Let's start with the table. It holds the maximum zone-centre phonon frequency without LO shift and effective electron mass of 8 crystals of space group Pmma, all computed with PBEsol in VASP 6.6.1. These results say nothing about whether every crystal here can be made. Some are known only on paper.

```
crystal    max. phonon at Γ, no LO shift (cm⁻¹)  electron mass (mₑ)
HfSnO4                                    951.7                0.80
LaHfNO2                                   905.1                0.51
LaZrNO2                                   886.5                0.49
ZrTiO4                                    673.4                0.71
ZnCdSnO4                                  669.2                0.15
ScInN2                                    587.8                0.24
TlPbBrCl2                                 207.6                0.45
CsAuTe                                    200.9                0.35
```

If you scan the effective electron mass column, the top value belongs to HfSnO4 with 0.80 mₑ and the bottom value to ZnCdSnO4 with 0.15 mₑ. In general, a higher maximum zone-centre phonon frequency without LO shift comes with a larger effective electron mass in this table, with some exceptions. Not every pair fits. For ZnCdSnO4 the maximum zone-centre phonon frequency without LO shift is 669.2 cm⁻¹ and for TlPbBrCl2 it is 207.6 cm⁻¹, so ZnCdSnO4 is ahead there. Its effective electron mass, however, is smaller: 0.15 mₑ for ZnCdSnO4, 0.45 mₑ for TlPbBrCl2. Take ZrTiO4 and ZnCdSnO4, with maximum zone-centre phonon frequency without LO shift values of 673.4 cm⁻¹ and 669.2 cm⁻¹. Those are nearly the same, but the effective electron mass comes out as 0.71 mₑ for ZrTiO4 and 0.15 mₑ for ZnCdSnO4.